The table lists volume per atom, formation energy and density for 14 crystals that contain sulfur, calculated with SevenNet-l3i5 in SevenNet 0.13.0. The mean atomic mass follows directly from the composition and is not a calculation result.

| crystal | structure | volume per atom (Å³) | formation energy (eV/atom) | density (g/cm³) | mean atomic mass (u) |
|---|---|---|---|---|---|
| Sn2SeS | R-3m | 26.32 | -0.417 | 5.50 | 87 |
| HfCu2HgS4 | I-42m | 21.75 | -0.607 | 6.05 | 79 |
| HfSnS4 | Pc | 20.86 | -0.803 | 5.64 | 71 |
| BeCd2Se2S | I-4m2 | 24.20 | -0.655 | 4.85 | 71 |
| Ga2TeS2 | I4_1md | 27.16 | -0.571 | 4.05 | 66 |
| LaCuSO | P4/nmm | 16.99 | -2.069 | 6.12 | 63 |
| Ga2NiSe2S2 | C2 | 22.30 | -0.494 | 4.47 | 60 |
| Ni4SbAsP2S4 | P1 | 15.28 | -0.344 | 5.63 | 52 |
| AlInCu2S4 | I-4 | 20.14 | -0.657 | 4.09 | 50 |
| Ge4SeS7 | R3m | 20.52 | -0.171 | 4.01 | 49 |
| K3SbS4 | I-43m | 30.55 | -0.908 | 2.50 | 46 |
| CaTi2PbSO5 | Amm2 | 15.15 | -2.467 | 4.99 | 46 |
| Ca4Zr4S7O5 | P1 | 19.73 | -2.270 | 3.49 | 41 |
| Ti2SO3 | Amm2 | 12.52 | -2.462 | 3.89 | 29 |

Of all entries, LaCuSO shows the highest density (6.12 g/cm³) and K3SbS4 the lowest (2.50 g/cm³). Crystals with a higher mean atomic mass tend to have a higher density as well. Compared with LaCuSO, Sn2SeS has a higher mean atomic mass (87 u against 63 u) but a lower density (5.50 g/cm³ against 6.12 g/cm³), contrary to the tendency. Comparing Sn2SeS and LaCuSO: Sn2SeS has the heavier atoms but also the larger volume per atom (26.32 Å³ against 16.99 Å³). Since density is mean atomic mass divided by volume per atom, the volume difference decides, and Sn2SeS is less dense.